## Crystals of space group R3m and their density and formation energy

Here we collect the density and formation energy of 11 crystals of space group R3m. The values come from calculations with PBE, run in VASP 6.6.1. The mean atomic mass is not a calculated result. It follows from the formula.

```
crystal       mean atomic mass (u)  density (g/cm³)  formation energy (eV/atom)
Hf2Ti2TaN5                    70.4            10.94                      −1.557
TiTaAlC                       67.0             7.76                      −0.619
Hg4Te2SeS                    146.1             7.40                      −0.137
KTaO3                         53.6             6.80                      −2.675
Co2NiPtSi8                    49.7             5.98                      −0.435
In7Sb5As2                    111.6             5.37                      −0.138
Ga2In3Sb3As2                  99.9             5.29                      −0.120
Al2In3BiAs4                   90.7             5.21                      −0.198
Ga7Sb2As5                     79.0             5.13                      −0.266
Ge9Sn                         77.2             5.05                       0.024
AlSbAsN                       59.4             4.70                       0.371
```

The density and the formation energy tend to move in opposite directions. A higher density usually goes with a lower formation energy. An exception is Hg4Te2SeS. Its density of 7.40 g/cm³ is higher than the 5.13 g/cm³ of Ga7Sb2As5. Its formation energy of −0.137 eV/atom is higher than the −0.266 eV/atom of Ga7Sb2As5.